**Computed distance to the site's neighbours, substitution energy and change in volume per atom of point defects in crystals that contain nitrogen**

This table covers 13 point defects in crystals that contain nitrogen. Their distance to the site's neighbours, substitution energy and change in volume per atom were obtained from calculations with SevenNet-0 in SevenNet 0.13.0.

\begin{tabular}{lrrrrr}
\hline
crystal & crystal structure & defect & mean distance to neighbours (Å) & substitution energy (eV) & change in volume (\%) \\
\hline
In3SbAsN & P3m1 & Se-doped, cell of 24 atoms & 2.72 & -0.8 & 1.812 \\
Zr3CN2 & C2/m & Si-doped, cell of 24 atoms & 2.50 & 3.0 & 4.190 \\
Hf3TiC2N2 & P4mm & Se-doped, cell of 32 atoms & 2.46 & 2.7 & 3.870 \\
Hf3NbN4 & Pm-3m & S-doped, cell of 32 atoms & 2.43 & 2.3 & 2.914 \\
Ga5InN6 & P3m1 & As-doped, cell of 36 atoms & 2.39 & 3.6 & 4.586 \\
InN & rock salt & C-doped, cell of 32 atoms & 2.33 & 1.1 & 0.201 \\
YSc2InN4 & I-4m2 & Sn-doped, −0.75\% biaxial strain in the (001) plane, cell of 40 atoms & 2.33 & 0.4 & -0.042 \\
HfTiN & Cmmm & B-doped, cell of 24 atoms & 2.29 & 2.7 & 2.370 \\
Hf8CN4 & R-3m & O-doped, cell of 26 atoms & 2.28 & -0.9 & -0.267 \\
ZnSnN2 & R3m & O-doped, cell of 28 atoms & 2.23 & -2.4 & 0.609 \\
TiNbCN & R3m & Mo-doped, cell of 28 atoms & 2.22 & 2.6 & 0.271 \\
Al5BP2N4 & P3m1 & As-doped, cell of 48 atoms & 2.11 & 0.7 & 0.605 \\
AlGaIn2N4 & P3m1 & Si-doped, cell of 32 atoms & 1.86 & 0.8 & -0.671 \\
\hline
\end{tabular}

On the whole, the substitution energy increases with the change in volume per atom, though the trend admits exceptions. Take O-doped ZnSnN2 and Si-doped AlGaIn2N4. The change in volume per atom of O-doped ZnSnN2 is larger, 0.609 % against -0.671 %, but its substitution energy, -2.4 eV, is lower than that of Si-doped AlGaIn2N4, 0.8 eV. Likewise, Se-doped In3SbAsN and C-doped InN do not follow the pattern. With 1.812 %, Se-doped In3SbAsN has the larger change in volume per atom of the two, compared with 0.201 % for C-doped InN, yet the substitution energy of Se-doped In3SbAsN (-0.8 eV) is lower than that of C-doped InN (1.1 eV).

The defects considered carry no charge, and the reference for their energies is exchange of atoms with the pure elements.